**Table of ionisation energy and minimum direct gap for films with (010) faces that contain oxygen**

For this table I ran VASP with HSE06 on 10 films with (010) faces that contain oxygen and took their ionisation energy and minimum direct gap from the output. The crystal structures I started from were relaxed with PBEsol.

| crystal | crystal structure | film | ionisation energy (eV) | minimum direct gap (eV) |
|---|---|---|---|---|
| TiO2(010) | Pnma | 3.7 Å | 8.898 | 5.111 |
| HfTiO4(010) | Pc | 9.4 Å | 8.692 | 4.611 |
| TiGeO4(010) | Cmmm | 9.6 Å | 8.560 | 2.305 |
| YNbO4(010) | P2/c | 10.8 Å | 8.099 | 4.882 |
| ZnCdSnO4(010) | – | 10 Å, Zn at the surface | 7.837 | 2.535 |
| V2O5(010) | – | 12 Å, O at the surface | 7.662 | 3.069 |
| ZrHfO4(010) | P2_1/m | 7.1 Å | 6.857 | 5.178 |
| La2ScInO6(010) | P2_1/c | 5.7 Å | 5.810 | 4.253 |
| Mg5ZnO6(010) | Cmmm | 19.0 Å | 5.490 | 4.950 |
| LaYSc2O6(010) | Cm | 5.2 Å | 5.185 | 4.014 |

I looked for a trend between minimum direct gap and ionisation energy, but the values look scattered. I get the largest minimum direct gap for ZrHfO4(010) (5.178 eV) and the smallest minimum direct gap for TiGeO4(010) (2.305 eV). Although YNbO4(010) and Mg5ZnO6(010) are about level in minimum direct gap, at 4.882 eV and 4.950 eV, they are well apart in ionisation energy, at 8.099 eV and 5.490 eV.